This table gives density, mean nearest-neighbour distance and band gap for 10 crystals that contain sulfur. Calculations done in GPAW 26.7.0 at the PBEsol level.

| crystal | structure | density (g/cm³) | mean nearest-neighbour distance (Å) | band gap (eV) |
|---|---|---|---|---|
| K2BaS2 | P-3m1 | 2.93 | 3.07 | 2.689 |
| ZrS2 | fluorite | 4.36 | 2.68 | 0.000 |
| Sc2ZrAs2SeS | Pmmm | 4.93 | 2.63 | 0.000 |
| Zn7SnSe4S4 | Cmmm | 5.92 | 2.57 | 0.000 |
| ZrTiS4 | P-4m2 | 3.94 | 2.47 | 0.186 |
| ZnPbS2 | P3m1 | 5.50 | 2.44 | 0.652 |
| Mg2Zn2SeS3 | Amm2 | 3.40 | 2.38 | 2.116 |
| V2SeS | Pmmn | 6.24 | 2.35 | 0.000 |
| Zn2AlAgS4 | I-42m | 4.09 | 2.31 | 1.796 |
| FeCo8S8 | Fm-3m | 5.81 | 2.12 | 0.000 |

Of these crystals, 3 contain zirconium. Their band gaps average 0.062 eV, against 1.036 eV for the others. Trend: larger band gap, lower density. It holds for most rows, not all. ZnPbS2 and ZrS2 go against this. Band gap: 0.652 eV for ZnPbS2, 0.000 eV for ZrS2. Density: 5.50 g/cm³ for ZnPbS2, 4.36 g/cm³ for ZrS2. So ZnPbS2 has the larger band gap but the higher density. Band gaps here come from PBEsol. They are usually smaller than measured values.